### Computed mean nearest-neighbour distance and density of selected crystals that contain tantalum

The table below lists the mean nearest-neighbour distance and density of 14 crystals that contain tantalum, calculated with r2SCAN in VASP. The mean atomic mass is included for comparison. It follows from the formula and was not calculated.

```
crystal,mean atomic mass (u),mean nearest-neighbour distance (Å),density (g/cm³)
NaTaO3 (R-3c),50.39,2.0620,7.070
TaAlS4 (I4_1md),56.03,2.3628,4.692
Ta2V3CN4 (P3m1),58.28,2.1117,10.022
Ta2NbWO8 (Pmmm),63.89,1.9999,9.132
ZrTaSi4 (P2),64.09,2.6036,6.902
Ta3Nb3CN5 (P4mm),75.30,2.2075,11.423
Ta2NbCo9 (P-3m1),82.10,2.5457,11.671
ZrTa3C4 (R-3m),85.26,2.2481,12.240
HfTaPd2Si4 (Pm),85.58,2.5143,8.957
TaNbW2C3 (R3m),96.80,2.1653,13.622
Ta3WC4 (Cmmm),96.84,2.2181,14.679
TiTa5Ru6 (P2/m),129.92,2.6426,13.868
TaAg (CsCl type),144.41,2.8394,13.607
Ta6InSn (Pm-3),164.90,2.7264,14.691
```

The mean nearest-neighbour distance ranges from 1.9999 Å for Ta2NbWO8 to 2.8394 Å for TaAg. As a rule, though with some exceptions, the crystals with the higher mean atomic masses also have the larger mean nearest-neighbour distances.

TaNbW2C3 goes against this trend. Its mean atomic mass is higher than that of ZrTaSi4, 96.80 u against 64.09 u. Yet its mean nearest-neighbour distance is smaller, 2.1653 Å against 2.6036 Å. Ta2NbWO8 and ZrTaSi4 have nearly the same mean atomic mass, 63.89 u and 64.09 u, but clearly different mean nearest-neighbour distances, 1.9999 Å and 2.6036 Å.